## Calculated maximum zone-centre phonon frequency without LO shift, elastic constant C33 and transverse speed of sound of crystals of two elements

Below are 13 crystals of two elements with their maximum zone-centre phonon frequency without LO shift, elastic constant C33 and transverse speed of sound, all computed with SevenNet-l3i5 using SevenNet 0.13.0.

| crystal | structure | max. phonon at Γ, no LO shift (cm⁻¹) | C33 (GPa) | transverse speed of sound (km/s) |
|---|---|---|---|---|
| V2C | CdI2 type | 614 | 365.36 | 3.6 |
| Al5Ru | I4/mcm | 398 | 208.15 | 2.7 |
| Al3Cu5 | P-6m2 | 372 | 214.39 | 2.0 |
| Ti2Al3 | R-3m | 346 | 152.45 | 1.9 |
| CoNi3 | I4/mmm | 319 | 320.32 | 3.4 |
| Ni2Pd | P-3m1 | 279 | 328.74 | 2.6 |
| Co5Pd | P4/mmm | 272 | 223.84 | 2.7 |
| AlIr7 | I4/mmm | 255 | 436.75 | 2.4 |
| Ge3Pb | P-4m2 | 214 | 73.37 | 1.5 |
| AgMo | WC type | 192 | 285.15 | 1.9 |
| Pd4W | I4/m | 192 | 235.13 | 2.0 |
| Ca3Ag2 | P4/mbm | 172 | 37.37 | 1.8 |
| Th5Sn3 | P6_3/mcm | 132 | 94.46 | 1.3 |

V2C has the highest maximum zone-centre phonon frequency without LO shift in the table (614 cm⁻¹), and Th5Sn3 has the lowest maximum zone-centre phonon frequency without LO shift (132 cm⁻¹). Crystals with a higher maximum zone-centre phonon frequency without LO shift tend to have a higher transverse speed of sound. Not every pair fits. Although the maximum zone-centre phonon frequency without LO shift of Al3Cu5 is higher than that of Co5Pd (372 cm⁻¹, 272 cm⁻¹), its transverse speed of sound, 2.0 km/s, is lower than the 2.7 km/s of Co5Pd.